This section reports the band gaps of 9 crystals of space group Cm. The values were calculated with SIESTA, using AM05. The crystal structures used here had previously been relaxed with PBEsol. Mean atomic masses were derived from the formulas and are not outputs of the calculations.

| crystal | band gap (eV) | mean atomic mass (u) |
|---|---|---|
| ZrTiO4 | 2.9 | 33.8 |
| TaNbO5 | 1.9 | 50.6 |
| Na3Li3ZnGa2 | 0.0 | 32.7 |
| Hg5Se2S3 | 0.0 | 125.7 |
| Cs4LiV2AgO8 | 3.2 | 54.8 |
| Zn5Se2S3 | 2.0 | 58.1 |
| Ti3TaSi8 | 0.0 | 45.8 |
| Cd5Se2S3 | 1.0 | 81.6 |
| B2PN | 1.1 | 16.7 |

No clear relation between mean atomic mass and band gap is apparent in this table. For the subset of 3 crystals that contain oxygen, the average band gap amounts to 2.7 eV, whereas the other crystals average 0.7 eV. A steady decrease of the band gap is observed on going down the group in Zn5Se2S3 2.0 eV, Cd5Se2S3 1.0 eV, Hg5Se2S3 0.0 eV.